The table below lists the substitution energy and change in volume per atom of 9 point defects in crystals that contain arsenic, all calculated with SevenNet-l3i5 in SevenNet 0.13.0.

```
crystal     crystal structure                      defect  substitution energy (eV)  change in volume (%)
GaAs                     Pa-3  Se-doped, cell of 32 atoms                      −0.6                 0.203
ZrRuAs                  P-62m  Sc-doped, cell of 27 atoms                      −0.3                −0.093
Ga3SbAs2                I-4m2  Zn-doped, cell of 30 atoms                       0.1                −0.197
AlGaInAs3                P3m1  Sn-doped, cell of 24 atoms                       0.5                 0.234
AlGaSbAs                 P3m1  Cd-doped, cell of 36 atoms                       0.5                 0.912
Ga3AlAs4                Pm-3m  Cd-doped, cell of 32 atoms                       0.6                 1.561
ZnCdSi2As4                I-4  Tl-doped, cell of 40 atoms                       0.6                 0.445
GaAlAs2                  P3m1  Cd-doped, cell of 36 atoms                       0.7                 1.369
Ga3Sb2As                 Imm2  Ge-doped, cell of 30 atoms                       0.8                 0.724
```

If the crystals are compared in pairs, the one with the higher substitution energy mostly has the larger change in volume per atom too. Ge-doped Ga3Sb2As and Cd-doped Ga3AlAs4 go against this trend. Ge-doped Ga3Sb2As has the higher substitution energy of the two (0.8 eV against 0.6 eV), yet its change in volume per atom, 0.724 %, is smaller than that of Cd-doped Ga3AlAs4, 1.561 %.

The defect energies refer to atoms exchanged with the pure elements, and the defects themselves are neutral.